For 8 point defects in crystals that contain aluminium, the table gives the density of states near the Fermi level, change in volume per atom and distance to the site's neighbours as PBE calculations in ABINIT yield them.

| crystal | crystal structure | defect | DOS within 0.4 eV of the Fermi level (states/eV per atom) | change in volume (%) | mean distance to neighbours (Å) |
|---|---|---|---|---|---|
| Al4CuPt | I422 | 25% In | 0.4 | 7.8 | 3.084 |
| Al2NiCu | P4/mmm | 25% Pt | 0.3 | 1.6 | 2.625 |
| Al7Cd | P2/m | 7.14% Zn | 0.4 | −0.2 | 2.886 |
| AlNiCu | P3m1 | 25% Cd | 0.6 | 6.5 | 2.744 |
| Ta3Al5 | P4/mmm | 20% Si | 0.5 | −1.4 | 2.839 |
| Al5Mo | R-3c | 25% W | 0.3 | 0.0 | 2.795 |
| AlGa5PN5 | P3m1 | 20% O | 0.1 | 3.2 | 2.068 |
| Al2Ga4PN5 | P3m1 | 20% O | 0.2 | 2.6 | 1.989 |

The change in volume per atom varies from crystal to crystal without any evident link to the distance to the site's neighbours. Ta3Al5 with 20% Si has the smallest change in volume per atom of the set and Al4CuPt with 25% In the largest, with −1.4 % and 7.8 %. A mean change in volume per atom of 5.3 % characterizes the 3 crystals that contain copper, while the remaining crystals average 0.8 %.